Crystals of three elements: mean nearest-neighbour distance, density and minimum direct gap

The table lists mean nearest-neighbour distance, density and minimum direct gap for 12 crystals of three elements. All values were calculated with vdW-DF-C09 in SIESTA.

```
crystal	structure	mean nearest-neighbour distance (Å)	density (g/cm³)	minimum direct gap (eV)
SnPb4S5	R-3m	2.95	7.10	0.169
GaCuTe2	I-42d	2.60	5.79	0.292
SrZrO2	R3m	2.14	4.71	0.700
NaAgO2	C2/m	2.12	5.30	0.862
NaGaSe2	R-3m	2.73	4.76	0.935
Al2TeSe	P6_3mc	2.57	3.86	1.295
MgZn2O3	Cm	1.97	4.71	1.571
PbTiO3	P4mm	2.04	8.21	1.835
TaVO5	P-1	1.81	6.79	1.835
ScBN2	R3m	1.71	3.52	2.588
Hf2Al2O7	C2/m	1.83	6.62	3.230
Zr2Al2O7	C2/m	1.83	4.31	3.354
```

A larger mean nearest-neighbour distance mostly goes with a smaller minimum direct gap here. The trend is not followed by NaGaSe2 and SrZrO2. The mean nearest-neighbour distance of NaGaSe2 is larger (2.73 Å, against 2.14 Å for SrZrO2), while the minimum direct gap of NaGaSe2, at 0.935 eV, is larger than the 0.700 eV of SrZrO2. A further exception is found for Al2TeSe and NaAgO2: Al2TeSe has the larger mean nearest-neighbour distance (2.57 Å against 2.12 Å), yet its minimum direct gap is larger than that of NaAgO2 (1.295 eV against 0.862 eV). The mean nearest-neighbour distance of TaVO5 (1.81 Å) is close to that of Zr2Al2O7 (1.83 Å). Their minimum direct gap, however, is 1.835 eV and 3.354 eV respectively. At 2.95 Å, the mean nearest-neighbour distance of SnPb4S5 is the largest in the table. The smallest is that of ScBN2, at 1.71 Å.